The gap between filled and empty levels and maximum atomic spin moment of 8 point defects in crystals that contain tantalum are listed below. They were computed with Quantum ESPRESSO, using PBE.

```
crystal,crystal structure,defect,gap between filled and empty levels (eV),max. spin moment of an atom (μB)
K2TaNbO6,P4/mmm,"K vacancy, cell of 29 atoms",0.00,0.069
ScTaPb2O6,Amm2,"Al-doped, cell of 30 atoms",0.88,0.096
Ba2ScTaO6,Amm2,"P-doped, cell of 30 atoms",0.00,0.385
KTaO3,cubic perovskite,"Ta vacancy, cell of 34 atoms",0.00,0.401
TaAlN2O,Cc,"Ti-doped, cell of 30 atoms",0.14,0.455
Ta3NbO10,Pm,5% N,0.97,0.523
TaNbO5,Pmc2_1,10% N,0.43,0.617
TaCrO4,Cmmm,"Hf-doped, cell of 24 atoms",0.00,2.241
```

In this table, the gap between filled and empty levels and the maximum atomic spin moment show no clear relation.